## Substitution energy, change in volume per atom and distance to the site's neighbours across point defects in crystals that contain titanium, computed values

The values in the table are computed ones: the substitution energy, change in volume per atom and distance to the site's neighbours of 14 point defects in crystals that contain titanium, from SevenNet-0 runs in SevenNet.

| crystal | crystal structure | defect | substitution energy (eV) | change in volume (%) | mean distance to neighbours (Å) |
|---|---|---|---|---|---|
| TiPN3 | Amm2 | O-doped, cell of 30 atoms | -2.6 | 0.272 | 1.5606 |
| Ba2TiNbO6 | P4/mmm | N-doped, cell of 30 atoms | 3.0 | 0.797 | 1.9109 |
| BaSrTi2O6 | P4mm | F-doped, cell of 40 atoms | -0.7 | -0.689 | 2.1461 |
| HfTiN | Cmmm | C-doped, cell of 24 atoms | 1.8 | 1.056 | 2.2128 |
| Ba2TiSnO6 | Pmm2 | F-doped, cell of 40 atoms | -0.9 | 0.700 | 2.2615 |
| Ti6C5N | C2/m | As-doped, cell of 36 atoms | 2.0 | 3.140 | 2.3871 |
| Ba2ZrTiO6 | Fm-3m | Cl-doped, cell of 40 atoms | 2.7 | 4.101 | 2.4043 |
| TiCrB4 | P6/mmm | Hf-doped, cell of 24 atoms | 0.5 | 2.464 | 2.4129 |
| HfTi2N3 | P-3m1 | Se-doped, cell of 24 atoms | 4.4 | 5.872 | 2.4321 |
| ZrTiCN | R3m | Se-doped, cell of 28 atoms | 2.8 | 4.267 | 2.4953 |
| ZrTi3O8 | C222 | As-doped, cell of 36 atoms | 6.6 | 5.789 | 2.5389 |
| Ti6SiGe2 | P-62m | Sb-doped, cell of 54 atoms | 1.1 | 1.298 | 2.7484 |
| Ti2AlGa | Pmmm | Si-doped, cell of 32 atoms | -0.5 | -0.805 | 2.7788 |
| Zr3TiPt4Si4 | Pm | Ni-doped, cell of 24 atoms | 0.6 | -1.141 | 2.7853 |

Sorted from the highest substitution energy to the lowest substitution energy, the list starts with As-doped ZrTi3O8 at 6.6 eV and ends with O-doped TiPN3 at -2.6 eV. If you compare two crystals from the table, the one with the higher substitution energy usually also has the larger change in volume per atom.

Compare Ni-doped Zr3TiPt4Si4 with F-doped Ba2TiSnO6. Although Ni-doped Zr3TiPt4Si4 has a higher substitution energy (0.6 eV versus -0.9 eV), its change in volume per atom is smaller (-1.141 % versus 0.700 %). Of the crystals in the table, 4 contain zirconium. Their mean substitution energy is 3.2 eV, while the others have a mean of 0.8 eV. The defect energies are for neutral defects, with atoms exchanged with the pure elements.